Calculated band gap and ionisation energy across films that contain sodium

For 15 films that contain sodium, we calculated band gap and ionisation energy with PBE0@PBE as implemented in GPAW 26.7.0, and the results are collected below. The geometries come from an earlier relaxation with PBE.

```json
[
  {"crystal": "NaYF4(11-20)", "crystal structure": "R-3m", "film": "5.9 Å", "band gap (eV)": 8.8, "ionisation energy (eV)": 10.26},
  {"crystal": "NaBiF4(11-20)", "crystal structure": "R-3m", "film": "4.1 Å", "band gap (eV)": 6.7, "ionisation energy (eV)": 8.48},
  {"crystal": "NaSbO3(10-11)", "crystal structure": "R-3", "film": "13.5 Å", "band gap (eV)": 4.2, "ionisation energy (eV)": 8.10},
  {"crystal": "NaCl(110)", "crystal structure": "rock salt", "film": "10.1 Å", "band gap (eV)": 6.3, "ionisation energy (eV)": 7.67},
  {"crystal": "NaAuO2(100)", "crystal structure": "C2/m", "film": "6.0 Å", "band gap (eV)": 3.6, "ionisation energy (eV)": 7.37},
  {"crystal": "Na2HgO2(110)", "crystal structure": "I4/mmm", "film": "4.9 Å", "band gap (eV)": 4.3, "ionisation energy (eV)": 6.45},
  {"crystal": "CsNa2BO3(100)", "crystal structure": "–", "film": "9 Å, O at the surface", "band gap (eV)": 4.1, "ionisation energy (eV)": 5.74},
  {"crystal": "Na2Bi2TeS3(010)", "crystal structure": "Cm", "film": "6.3 Å", "band gap (eV)": 1.8, "ionisation energy (eV)": 5.45},
  {"crystal": "NaGaSe2(101)", "crystal structure": "I4/mcm", "film": "4.9 Å", "band gap (eV)": 3.4, "ionisation energy (eV)": 5.41},
  {"crystal": "NaH(110)", "crystal structure": "rock salt", "film": "5.1 Å", "band gap (eV)": 3.9, "ionisation energy (eV)": 4.95},
  {"crystal": "NaLaSeO(11-20)", "crystal structure": "R3m", "film": "16.0 Å", "band gap (eV)": 3.2, "ionisation energy (eV)": 4.92},
  {"crystal": "Cs3Na6B3S2O7(100)", "crystal structure": "–", "film": "9 Å, S at the surface", "band gap (eV)": 3.6, "ionisation energy (eV)": 4.77},
  {"crystal": "Na2Te(010)", "crystal structure": "Pnma", "film": "4.8 Å", "band gap (eV)": 3.1, "ionisation energy (eV)": 4.71},
  {"crystal": "Cs3Na6B3Se2O7(100)", "crystal structure": "–", "film": "9 Å, Se at the surface", "band gap (eV)": 3.4, "ionisation energy (eV)": 4.60},
  {"crystal": "KNaTe(001)", "crystal structure": "Pnma", "film": "4.7 Å", "band gap (eV)": 3.2, "ionisation energy (eV)": 4.10}
]
```

On the whole, the ionisation energy follows the band gap: a crystal with a larger band gap usually has a higher ionisation energy. Look at Cs3Na6B3Se2O7(100) and Na2Bi2TeS3(010) to see that the rule is not strict: Cs3Na6B3Se2O7(100) has a larger band gap (3.4 eV against 1.8 eV), but a lower ionisation energy (4.60 eV against 5.45 eV). If we split the table, the 3 crystals that contain tellurium average 2.7 eV in band gap, the remaining ones 4.6 eV.